This table covers 10 films that contain aluminium. It shows the density of states near the Fermi level and net spin moment per atom of each. The values were computed with PBE, using VASP.

| crystal | crystal structure | film | DOS within 0.2 eV of the Fermi level (states/eV per atom) | net moment per atom (μB) |
|---|---|---|---|---|
| TiAl5Co(001) | – | 13 Å, Ti at the surface | 0.61 | 0.04 |
| Al2CoAg(110) | P4/mmm | 6.1 Å | 0.63 | 0.15 |
| Al6Co2Cu4Pt3(001) | – | 13 Å, Co at the surface | 0.64 | 0.12 |
| AlFe2W(110) | Heusler | 8.3 Å | 0.76 | 0.22 |
| Ti2Al3Co(010) | – | 12 Å, Co at the surface | 0.98 | 0.01 |
| AlCo(11-20) | R-3m | 5.4 Å | 0.99 | 0.38 |
| AlFe3(110) | Fm-3m | 6.1 Å | 1.00 | 1.73 |
| Ti2AlPt(110) | – | 8 Å, Pt at the surface | 1.13 | 0.26 |
| AlCo2Ni(100) | I4/mmm | 7.1 Å | 1.28 | 0.79 |
| AlCoNi(110) | half-Heusler | 5.8 Å | 1.29 | 0.53 |

AlCoNi(110) has the highest density of states near the Fermi level in the table, at 1.29 states/eV per atom. TiAl5Co(001) has the lowest, at 0.61 states/eV per atom. Crystals with a higher density of states near the Fermi level mostly have a larger net spin moment per atom as well. This is a tendency, not a strict rule. Ti2Al3Co(010) and Al2CoAg(110) go against this tendency. Ti2Al3Co(010) has the higher density of states near the Fermi level, 0.98 states/eV per atom against 0.63 states/eV per atom. Yet its net spin moment per atom is smaller, 0.01 μB against 0.15 μB. Compare AlCo(11-20) with AlFe3(110). Their densities of states near the Fermi level are close, 0.99 states/eV per atom and 1.00 states/eV per atom. Their net spin moments per atom are not, 0.38 μB and 1.73 μB.